## Crystals of space group C222 that contain oxygen: density, lattice parameter b and lattice parameter a

We collect here the density, lattice parameter b and lattice parameter a of 6 crystals of space group C222 that contain oxygen. PBE+U calculations in SIESTA provide every value.

```
crystal    density (g/cm³)   b (Å)   a (Å)
Ti2CO6                2.38   8.823  5.5059
Ti2GeO6               2.48   9.797  5.7450
Ti2SnO6               2.64  10.303  5.8489
ZrTi3O8               3.94  10.019  5.5210
ZrHf2TiO8             6.24  10.459  5.6331
ZrHf3O8               7.26  10.676  5.6875
```

- At the top of the range in lattice parameter b stands ZrHf3O8 with 10.676 Å. At the bottom stands Ti2CO6 with 8.823 Å.
- On the whole, the lattice parameter b grows with the density: where the density is higher, the lattice parameter b is mostly larger too.
- ZrTi3O8 and Ti2SnO6 run against this trend: ZrTi3O8 has the higher density (3.94 g/cm³ against 2.64 g/cm³), yet its lattice parameter b is smaller, 10.019 Å against 10.303 Å.